**Point defects in crystals that contain zinc and their computed substitution energy, distance to the site's neighbours and change in volume per atom**

We calculated substitution energy, distance to the site's neighbours and change in volume per atom for 11 point defects in crystals that contain zinc. The method was PET-OMat-S+D3(BJ), and the program was UPET 0.3.1.

| crystal | crystal structure | defect | substitution energy (eV) | mean distance to neighbours (Å) | change in volume (%) |
|---|---|---|---|---|---|
| MgZn2O3 | Cm | Al-doped, cell of 36 atoms | −2.932 | 1.8052 | −0.54 |
| Zn2PHO5 | P-1 | Al-doped, cell of 36 atoms | −2.499 | 1.8834 | −1.62 |
| Cu2ZnSnS4 | I-42m | Al-doped, cell of 32 atoms | −1.656 | 2.2658 | −1.86 |
| ZnSnP2 | I-42d | Lu-doped, cell of 40 atoms | −0.970 | 2.6113 | 0.71 |
| ZnGeO3 | R-3 | B-doped, cell of 40 atoms | 0.141 | 1.4165 | −0.43 |
| Cu2ZnSnSe4 | I-42m | I-doped, cell of 40 atoms | 0.448 | 2.7794 | 1.87 |
| ZnCdTeSe | R3m | Ag-doped, cell of 28 atoms | 0.840 | 2.7100 | 0.27 |
| MgZn3SeS3 | R3m | Ga-doped, cell of 32 atoms | 0.938 | 2.3470 | 0.21 |
| MgZn2S3 | R3m | Ga-doped, cell of 24 atoms | 1.205 | 2.3671 | 0.76 |
| MgZn4O5 | I4/mmm | Cu-doped, cell of 50 atoms | 2.159 | 2.1515 | −0.19 |
| ZnSnO3 | R32 | Bi-doped, cell of 40 atoms | 2.496 | 2.2595 | 1.70 |

Where the change in volume per atom is larger, the distance to the site's neighbours is usually larger too. One exception involves B-doped ZnGeO3 and Al-doped Cu2ZnSnS4. Of the two, B-doped ZnGeO3 has the larger change in volume per atom, −0.43 % to −1.86 %. Its distance to the site's neighbours, at 1.4165 Å, is smaller than the 2.2658 Å of Al-doped Cu2ZnSnS4.

Bi-doped ZnSnO3 and Ag-doped ZnCdTeSe form one more exception. Bi-doped ZnSnO3 has the larger change in volume per atom of the two, 1.70 % against 0.27 %. Its distance to the site's neighbours is smaller all the same, 2.2595 Å against 2.7100 Å. I-doped Cu2ZnSnSe4 has the largest distance to the site's neighbours in the table, at 2.7794 Å. B-doped ZnGeO3 has the smallest, at 1.4165 Å. The mean distance to the site's neighbours is 1.9032 Å among the 5 crystals that contain oxygen. It is 2.5134 Å among the others. The defects are neutral. Their energies are for atoms exchanged with the pure elements.